Calculated change in volume per atom, density of states near the Fermi level and distance to the site's neighbours of point defects in crystals that contain silver

The table lists the change in volume per atom, density of states near the Fermi level and distance to the site's neighbours of 8 point defects in crystals that contain silver, calculated with r2SCAN in VASP.

| crystal | crystal structure | defect | change in volume (%) | DOS within 0.4 eV of the Fermi level (states/eV per atom) | mean distance to neighbours (Å) |
|---|---|---|---|---|---|
| Al5Ag2 | R-3m | 20% Cd | 5.3 | 0.3 | 2.9710 |
| Ag | fcc | 12.5% Pt | -2.1 | 0.2 | 2.8820 |
| GaAg2 | P-62m | Sn-doped, cell of 27 atoms | 2.2 | 0.3 | 2.9229 |
| Al4Ag3 | I4/mmm | B-doped, cell of 35 atoms | 0.6 | 0.3 | 2.9578 |
| TiAg | P4/nmm | 25% In | 3.1 | 0.6 | 2.9639 |
| Ag5Pb2O6 | P-31m | 25% In | -2.3 | 0.1 | 2.1938 |
| In3Ag12Au | Pmmm | 4.17% Cd | 0.5 | 0.3 | 2.9647 |
| CuAg2Sn | Pmmn | 12.5% In | -0.3 | 0.3 | 2.9001 |

Crystals with a larger change in volume per atom mostly have a larger distance to the site's neighbours as well. Exceptions exist. For Sn-doped GaAg2, the change in volume per atom is 2.2 % and the distance to the site's neighbours 2.9229 Å, for In3Ag12Au with 4.17% Cd they are 0.5 % and 2.9647 Å, so the change in volume per atom of Sn-doped GaAg2 is larger while its distance to the site's neighbours is smaller.